The table lists the elastic constant C12, elastic constant C33 and minimum optical phonon frequency of 7 crystals of two elements, as calculated with PBEsol in the unnamed code.

| crystal | C12 (GPa) | C33 (GPa) | min. optical phonon at Γ (cm⁻¹) |
|---|---|---|---|
| RbS2 (I4/mmm) | 22.49 | 50.07 | 111.08 |
| ThZn2 (P6/mmm) | 51.21 | 87.92 | 111.14 |
| AlHg2 (I4/mmm) | 53.23 | 73.77 | 27.20 |
| NiTe (NiAs type) | 101.44 | 176.85 | 99.72 |
| Pd8Mo (I4/mmm) | 126.32 | 284.04 | 118.88 |
| RuW (P4/mmm) | 140.19 | 473.91 | 146.83 |
| Nb2Ru (I4/mmm) | 244.70 | 347.73 | 145.15 |

Of all crystals in the table, RbS2 has the lowest elastic constant C12 (22.49 GPa) and Nb2Ru the highest (244.70 GPa). In general, the elastic constant C33 is higher where the elastic constant C12 is higher. AlHg2 and ThZn2 go against this. Although the elastic constant C12 of AlHg2 (53.23 GPa) is higher than that of ThZn2 (51.21 GPa), a lower elastic constant C33 is obtained for AlHg2: 73.77 GPa against 87.92 GPa.